For 13 crystals of two elements, the elastic constant C11, density, Young's modulus and volume per atom given below were calculated at the rVV10 level using VASP.

| crystal | C11 (GPa) | density (g/cm³) | Young's modulus (GPa) | volume per atom (Å³) |
|---|---|---|---|---|
| BN (R3m) | 872.4 | 2.29 | 230.2 | 9.02 |
| HfO2 (I4_1/amd) | 355.2 | 8.13 | 133.0 | 14.32 |
| SnO2 (I4_1/amd) | 271.6 | 5.81 | 122.8 | 14.36 |
| WS2 (R3m) | 227.1 | 7.39 | 96.0 | 18.58 |
| WS2 (P6_3/mmc) | 226.4 | 7.37 | 97.0 | 18.63 |
| WSe2 (P6_3/mmc) | 173.9 | 8.79 | 82.4 | 21.52 |
| NiSi2 (fluorite) | 166.2 | 4.64 | 116.6 | 13.72 |
| PdTe2 (Pa-3) | 99.4 | 7.70 | 60.2 | 26.00 |
| SnSe2 (CdI2 type) | 90.5 | 5.64 | 42.5 | 27.14 |
| InAg3 (Cu3Au type) | 89.8 | 9.38 | 53.9 | 19.40 |
| GeTe (R3m) | 81.7 | 5.65 | 52.7 | 29.43 |
| CoCl2 (R-3m) | 71.0 | 3.47 | 29.1 | 20.69 |
| La3In (Cu3Au type) | 57.2 | 6.60 | 47.8 | 33.44 |

Elastic constant C11 and Young's modulus broadly go together in this set, with a higher elastic constant C11 usually matched by a higher Young's modulus. WS2 (R3m) and NiSi2 run against this tendency. The elastic constant C11 of WS2 (R3m) is higher (227.1 GPa against 166.2 GPa), yet its Young's modulus is lower (96.0 GPa against 116.6 GPa). The highest Young's modulus in the table belongs to BN (230.2 GPa). The lowest belongs to CoCl2 (29.1 GPa).